## Computed maximum gap near the Fermi level, maximum shift of a host atom and outward shift of the neighbours of copper vacancies

The following values are calculated, not measured: maximum gap near the Fermi level, maximum shift of a host atom and outward shift of the neighbours for 7 copper vacancies, obtained with PBEsol in VASP 6.6.1.

| crystal | crystal structure | defect | max. gap near the Fermi level (eV) | max. shift of a host atom (Å) | mean outward shift of neighbours (Å) |
|---|---|---|---|---|---|
| GaCuSe2 | I-42d | Cu vacancy, cell of 31 atoms | 0.40 | 0.14 | -0.131 |
| LiIn2CuSe4 | I-4 | Cu vacancy, cell of 31 atoms | 0.74 | 0.15 | -0.134 |
| CuScO2 | R-3m | Cu vacancy, cell of 27 atoms | 2.69 | 0.15 | 0.030 |
| InCuO2 | R-3m | Cu vacancy, cell of 27 atoms | 0.82 | 0.10 | 0.010 |
| KCu3S2 | C2/m | Cu vacancy (10-fold site), cell of 35 atoms | 0.60 | 0.46 | -0.070 |
| LaCuO2 | R-3m | Cu vacancy, cell of 31 atoms | 2.54 | 0.19 | 0.194 |
| VCu3Se4 | P-43m | Cu vacancy, cell of 31 atoms | 0.78 | 0.11 | -0.108 |

At the upper end of the outward shift of the neighbours values is the Cu vacancy in LaCuO2 with 0.194 Å. At the lower end is the Cu vacancy in LiIn2CuSe4 with -0.134 Å. As a rule, though not without exceptions, a larger outward shift of the neighbours goes together with a larger maximum gap near the Fermi level in this table. An exception is the Cu vacancy in GaCuSe2: its outward shift of the neighbours (-0.131 Å) is larger than that of the Cu vacancy in LiIn2CuSe4 (-0.134 Å), yet its maximum gap near the Fermi level (0.40 eV) is smaller than that of the Cu vacancy in LiIn2CuSe4 (0.74 eV). A mean outward shift of the neighbours of 0.078 Å is found for the 3 crystals that contain oxygen, compared with -0.111 Å for the remainder.